We calculated the minimum direct gaps of 13 crystals of space group P3m1 that contain nitrogen with LDA, using Quantum ESPRESSO 7.5, and collect the values below. All crystals entered the calculations in structures previously relaxed with r2SCAN. The mean atomic mass is not a result of the calculations. It follows directly from the formula.

\begin{tabular}{lrr}
\hline
crystal & minimum direct gap (eV) & mean atomic mass (u) \\
\hline
Ga5In3N8 & 0.207 & 50.32 \\
AlIn3N4 & 0.227 & 53.43 \\
AlIn2N3 & 0.340 & 49.77 \\
ScIn3N4 & 0.548 & 55.68 \\
Al3GaIn2N6 & 0.793 & 38.70 \\
Sc5In3N8 & 0.874 & 42.58 \\
Al5InN6 & 1.459 & 27.81 \\
YScGaN3 & 1.695 & 40.93 \\
ScAl2InN4 & 1.698 & 33.72 \\
Sc5Al3N8 & 1.804 & 26.11 \\
YScInN3 & 1.907 & 48.45 \\
GaB2N3 & 2.402 & 22.23 \\
Al3GaB2N6 & 3.759 & 21.36 \\
\hline
\end{tabular}

Al3GaB2N6 reaches the largest minimum direct gap in the table (3.759 eV), while Ga5In3N8 has the smallest (0.207 eV). In most pairs of crystals, the one with the larger minimum direct gap has the lower mean atomic mass. An exception appears between YScInN3 (minimum direct gap 1.907 eV, mean atomic mass 48.45 u) and Al5InN6 (minimum direct gap 1.459 eV, mean atomic mass 27.81 u). The minimum direct gap is larger for YScInN3, but its mean atomic mass is higher. ScIn3N4 and Ga5In3N8 do not follow the tendency either. ScIn3N4 reaches the larger minimum direct gap of the two (0.548 eV against 0.207 eV), yet its mean atomic mass (55.68 u) is higher than that of Ga5In3N8 (50.32 u).